The table below gives calculated minimum direct gaps for 7 crystals of space group P-4m2, obtained with LDA as implemented in GPAW 26.7.0. The crystal structures had been relaxed beforehand with PBEsol, not with the method used for these calculations. The column giving mean atomic mass is obtained from each formula and is not an outcome of the calculations.

| crystal | minimum direct gap (eV) | mean atomic mass (u) |
|---|---|---|
| ZrTiO4 | 2.397 | 34 |
| Hf4Si2GeSnO16 | 3.631 | 51 |
| ZnCd2HgTe4 | 0.208 | 125 |
| NbAlO4 | 2.221 | 31 |
| LaNbO4 | 2.011 | 49 |
| GaInN2 | 0.351 | 53 |
| ZrSnC2 | 0.482 | 58 |

Crystals with a larger minimum direct gap generally have a lower mean atomic mass, although the pattern is not without exceptions. One counter-example is Hf4Si2GeSnO16, whose minimum direct gap of 3.631 eV is larger than the 2.221 eV of NbAlO4. Even so, its mean atomic mass is higher, at 51 u compared with 31 u.